Each of the 10 films with (11-20) faces in the table was calculated with RPBE in Quantum ESPRESSO 7.5, and the table gives the resulting minimum direct gap, ionisation energy and electron affinity. The calculations start from structures that had previously been relaxed with PBE.

```
crystal	crystal structure	film	minimum direct gap (eV)	ionisation energy (eV)	electron affinity (eV)
HfSiC2(11-20)	R3m	8.3 Å	0.88	3.631	2.857
Ge2SnTe3(11-20)	–	13 Å, Sn at the surface	0.30	3.993	3.754
Ge2PbTe3(11-20)	–	13 Å, Pb at the surface	0.63	4.042	3.485
Si3C(11-20)	P3m1	3.4 Å	0.19	4.550	4.362
CdGe2Te3(11-20)	–	13 Å, Cd at the surface	0.95	4.574	4.075
GeTe(11-20)	–	13 Å, Ge at the surface	0.78	4.664	3.970
Mg2PCl(11-20)	P3m1	11.9 Å	1.72	4.930	3.213
Al5As3P2(11-20)	R3m	8.0 Å	1.52	5.432	4.150
CdHgS2(11-20)	P3m1	6.3 Å	1.66	5.869	4.219
CdS(11-20)	wurtzite	10.5 Å	1.83	5.978	4.151
```

The largest minimum direct gap in the table belongs to CdS(11-20) (1.83 eV), the smallest to Si3C(11-20) (0.19 eV). Crystals with a larger minimum direct gap tend to have a higher ionisation energy as well, though not in every case. A departure from this pattern is seen for HfSiC2(11-20) and Si3C(11-20). Their minimum direct gaps are 0.88 eV and 0.19 eV, so HfSiC2(11-20) has the larger minimum direct gap, but the ionisation energies are 3.631 eV and 4.550 eV, so the ionisation energy of HfSiC2(11-20) is lower. The 4 crystals that contain germanium have a mean minimum direct gap of 0.67 eV, compared with 1.30 eV for the others.